Results for crystals of space group P3m1 that contain tellurium: formation energy, density of states near the Fermi level and lattice parameter a

This page collects calculated formation energy, density of states near the Fermi level and lattice parameter a for 9 crystals of space group P3m1 that contain tellurium. The calculations used LDA as implemented in SIESTA.

| crystal | formation energy (eV/atom) | DOS within 0.2 eV of the Fermi level (states/eV per atom) | a (Å) |
|---|---|---|---|
| ZrTeSe | -1.16 | 0.242 | 3.80 |
| HfTeSe | -1.09 | 0.220 | 3.76 |
| ScGaGe2Te5 | -0.43 | 0.338 | 4.06 |
| Ga3InTe4 | -0.28 | 0.019 | 4.10 |
| GaIn2Te4 | -0.20 | 0.447 | 4.30 |
| GaInGe2Te5 | -0.16 | 0.365 | 4.16 |
| GaGe2BiTe5 | -0.14 | 0.380 | 4.19 |
| CdSiGe2Te5 | -0.05 | 0.529 | 4.13 |
| Ga2Au2TeSe3 | 0.04 | 0.368 | 3.97 |

Of all entries, GaIn2Te4 reaches the largest lattice parameter a with 4.30 Å, while HfTeSe stays at 3.76 Å, the smallest value listed. There is a general tendency for the density of states near the Fermi level to be higher in crystals where the lattice parameter a is larger.

Ga3InTe4 goes against this tendency. Its lattice parameter a is larger than that of ZrTeSe (4.10 Å against 3.80 Å), yet its density of states near the Fermi level is lower (0.019 states/eV per atom against 0.242 states/eV per atom). Averaged over the 3 crystals that contain selenium, the lattice parameter a is 3.84 Å. For the rest it is 4.16 Å.